Zirconium-doped crystals, computed distance to the site's neighbours, change in volume per atom and density of states near the Fermi level

The table below lists the distance to the site's neighbours, change in volume per atom and density of states near the Fermi level of 14 zirconium-doped crystals, calculated with PBEsol in Quantum ESPRESSO 7.5.

| crystal | crystal structure | defect | mean distance to neighbours (Å) | change in volume (%) | DOS within 0.4 eV of the Fermi level (states/eV per atom) |
|---|---|---|---|---|---|
| V | bcc | Zr-doped, cell of 32 atoms | 2.6793 | 1.9 | 1.58 |
| V3Cr | Fm-3m | Zr-doped, cell of 32 atoms | 2.6259 | 2.0 | 1.35 |
| Ta | bcc | Zr-doped, cell of 32 atoms | 2.8881 | 0.6 | 1.28 |
| NbCr2 | cubic Laves | Zr-doped, cell of 24 atoms | 2.9037 | 1.0 | 1.06 |
| ScRu | CsCl type | Zr-doped, cell of 32 atoms | 2.7300 | 0.4 | 0.88 |
| SrPd5 | P6/mmm | Zr-doped, cell of 36 atoms | 3.2461 | -1.0 | 0.83 |
| TaW | Cmmm | Zr-doped, cell of 32 atoms | 2.8045 | 0.5 | 0.77 |
| TaMo | CsCl type | Zr-doped, cell of 32 atoms | 2.7990 | 0.5 | 0.72 |
| TiCdAg2O4 | P-3m1 | Zr-doped, cell of 32 atoms | 2.1114 | 2.8 | 0.70 |
| Li | bcc | Zr-doped, cell of 54 atoms | 3.0276 | -1.1 | 0.54 |
| TaNbAl6 | P4/mmm | Zr-doped, cell of 32 atoms | 2.8464 | 1.2 | 0.20 |
| YCuAsP | P4/nmm | Zr-doped, cell of 32 atoms | 2.9320 | -1.3 | 0.18 |
| YB6 | Pm-3m | Zr-doped, cell of 28 atoms | 3.0585 | 0.1 | 0.13 |
| ScN | rock salt | Zr-doped, cell of 32 atoms | 2.2213 | 0.3 | 0.07 |

Of the crystals in the table, Zr-doped SrPd5 has the largest distance to the site's neighbours (3.2461 Å) and Zr-doped TiCdAg2O4 the smallest (2.1114 Å). In most cases, a crystal with a larger change in volume per atom has a smaller distance to the site's neighbours. Comparing Zr-doped TaNbAl6 with Zr-doped ScN gives a counterexample. The change in volume per atom is larger for Zr-doped TaNbAl6 (1.2 % against 0.3 %), while the distance to the site's neighbours is larger (2.8464 Å against 2.2213 Å).